Computed mean nearest-neighbour distance, ionisation energy, minimum direct gap and surface energy across films with (100) faces

The table lists the mean nearest-neighbour distance, ionisation energy, minimum direct gap and surface energy of 10 films with (100) faces, calculated with PBEsol in VASP.

| crystal | crystal structure | film | mean nearest-neighbour distance (Å) | ionisation energy (eV) | minimum direct gap (eV) | surface energy (J/m²) |
|---|---|---|---|---|---|---|
| SiO2(100) | P2_1 | 4.4 Å | 1.63 | 8.370 | 5.5 | 0.6 |
| NaLiAsPN4(100) | I-4 | 4.9 Å | 1.79 | 4.416 | 2.5 | 1.4 |
| BaSrO4(100) | Pmn2_1 | 7.6 Å | 1.85 | 3.392 | 2.5 | 0.5 |
| Ta2O5(100) | Pmmn | 9.6 Å | 1.92 | 6.142 | 2.3 | 0.8 |
| Ga5As3P2(100) | Imm2 | 3.9 Å | 2.33 | 5.349 | 1.6 | 0.6 |
| TiSiO4(100) | Cmmm | 15.6 Å | 1.79 | 7.518 | 0.9 | 0.9 |
| LiBiTeSe(100) | Pmn2_1 | 6.7 Å | 2.78 | 4.893 | 0.7 | 0.4 |
| HfGeO4(100) | Cmmm | 9.8 Å | 1.90 | 7.724 | 0.7 | 1.1 |
| Sc3AlIn2N6(100) | C2/m | 9.5 Å | 2.13 | 4.089 | 0.5 | 2.0 |
| KMgBi(100) | P4/nmm | 12.2 Å | 3.13 | 3.593 | 0.4 | 0.4 |

Of all entries, SiO2(100) reaches the largest minimum direct gap (5.5 eV) and KMgBi(100) the smallest (0.4 eV). Crystals with a larger mean nearest-neighbour distance mostly have a smaller minimum direct gap. Ga5As3P2(100) and HfGeO4(100) run against this tendency: Ga5As3P2(100) has the larger mean nearest-neighbour distance (2.33 Å against 1.90 Å), yet its minimum direct gap is larger, 1.6 eV against 0.7 eV.